# Crystals that contain lead: calculated density, volume per atom and formation energy

This table collects calculated density, volume per atom and formation energy for 6 crystals that contain lead, obtained with PBEsol in the unnamed code. The mean atomic mass is given by the composition and needs no calculation.

```
crystal,density (g/cm³),mean atomic mass (u),volume per atom (Å³),formation energy (eV/atom)
CdPbSeS (Pmm2),5.727,107.66,31.217,-0.407
Pb6TeSe3S2 (P2),8.155,139.32,28.368,-0.497
SiPb6C5 (Cm),8.890,110.94,20.723,1.142
BaNb2Al2Pb3O12 (I4mm),8.054,59.53,12.275,-2.408
PbS2 (I4/mcm),6.551,90.44,22.924,-0.353
Ag4PbP10 (R3m),5.130,63.23,20.468,-0.043
```

As a tendency, the volume per atom increases with the mean atomic mass. An exception appears when Pb6TeSe3S2 is compared with CdPbSeS. With a mean atomic mass of 139.32 u against 107.66 u, Pb6TeSe3S2 has the higher mean atomic mass, while its volume per atom (28.368 Å³) is smaller than that of CdPbSeS (31.217 Å³).

The values of volume per atom span from 31.217 Å³ for CdPbSeS down to 12.275 Å³ for BaNb2Al2Pb3O12. The 3 crystals that contain sulfur have a mean volume per atom of 27.503 Å³. The others have a mean volume per atom of 17.822 Å³.